# Values of elastic constant C11 and bulk modulus in crystals of space group P-6m2

This table covers 10 crystals of space group P-6m2. Their elastic constant C11 and bulk modulus were obtained from calculations with SevenNet-l3i5 in SevenNet 0.13.0.

```
crystal     C11 (GPa)  bulk modulus (GPa)
Sr2Sc2As2C       85.6                62.0
Ti6BiSb         128.1               114.1
La2HS2F         158.1                78.5
Al5CuRu         161.0               119.3
Ni2AuSn         166.1               141.6
Al3Co2Cu3       204.9               127.7
ZnCr4SiC2       225.7               183.5
NbAlWC          242.3               171.2
TiCo6SiGe5      252.4               174.5
Ti6VSiC4        331.6               175.2
```

The bulk modulus ranges from 62.0 GPa for Sr2Sc2As2C to 183.5 GPa for ZnCr4SiC2. Where the elastic constant C11 is higher, the bulk modulus is usually higher too. One departure from the trend concerns TiCo6SiGe5 and ZnCr4SiC2. The elastic constant C11 is 252.4 GPa for TiCo6SiGe5 and 225.7 GPa for ZnCr4SiC2, while the bulk modulus is 174.5 GPa and 183.5 GPa respectively, so the bulk modulus of TiCo6SiGe5 is lower.

Calculations of this kind do not establish whether all of these crystals can be synthesized, and some of them exist only as theoretical structures.